### Calculated net spin moment per atom and density for crystals of space group P3m1 that contain nitrogen

The 14 crystals of space group P3m1 that contain nitrogen in the table come with their net spin moment per atom and density. These are PBE results from VASP.

```
crystal    net moment per atom (μB)  density (g/cm³)
EuSnSbN                       1.739            6.840
ZrHfCr4N6                     0.841            7.798
Cr3Mo3CN5                     0.586            7.568
TiCrN2                        0.553            4.620
CrFeN2                        0.419            5.608
ZrTiCrN3                      0.357            6.348
TiCrMoN3                      0.357            6.919
NbCrN2                        0.352            5.997
VPbSbN                        0.309            7.882
CrW3N4                        0.238           11.794
TiCr4CN4                      0.073            6.348
TiV4CN4                       0.072            5.896
HfV2CN2                       0.068            8.934
ZrCrMoN3                      0.000            7.492
```

The net spin moment per atom does not follow the density in any obvious way. The largest net spin moment per atom in the table belongs to EuSnSbN, at 1.739 μB. The smallest belongs to ZrCrMoN3, at 0.000 μB. Compare EuSnSbN and TiCrMoN3. The density is almost equal (6.840 g/cm³ and 6.919 g/cm³). The net spin moment per atom is clearly different (1.739 μB and 0.357 μB).